Films with (001) faces: calculated mean nearest-neighbour distance and surface energy

The table below lists the mean nearest-neighbour distance and surface energy of 11 films with (001) faces, calculated with EAM in LAMMPS.

| crystal | crystal structure | film | mean nearest-neighbour distance (Å) | surface energy (J/m²) |
|---|---|---|---|---|
| Au4Pd(001) | C2/m | 12.0 Å | 2.7606 | 1.1 |
| Cu(001) | fcc | 10.7 Å | 2.5433 | 1.3 |
| Fe2Ni3(001) | Immm | 12.7 Å | 2.4762 | 2.0 |
| Ta(001) | bcc | 8.2 Å | 2.8353 | 2.3 |
| WMo2(001) | I4/mmm | 9.4 Å | 2.7371 | 2.4 |
| Ta6Mo(001) | C2/m | 14.5 Å | 2.7859 | 2.4 |
| W3Mo2(001) | C2/m | 14.9 Å | 2.7207 | 2.5 |
| W3Mo4(001) | C2/m | 15.7 Å | 2.7005 | 2.6 |
| WMo6(001) | C2/m | 5.2 Å | 2.6619 | 2.6 |
| TaNi3(001) | Pmmn | 13.5 Å | 2.4809 | 2.7 |
| Ru(001) | fcc | 3.8 Å | 2.6831 | 2.9 |

The largest mean nearest-neighbour distance in the table is that of Ta(001), at 2.8353 Å, whereas Fe2Ni3(001), at 2.4762 Å, has the smallest. No clear relation between the mean nearest-neighbour distance and the surface energy is apparent in these data.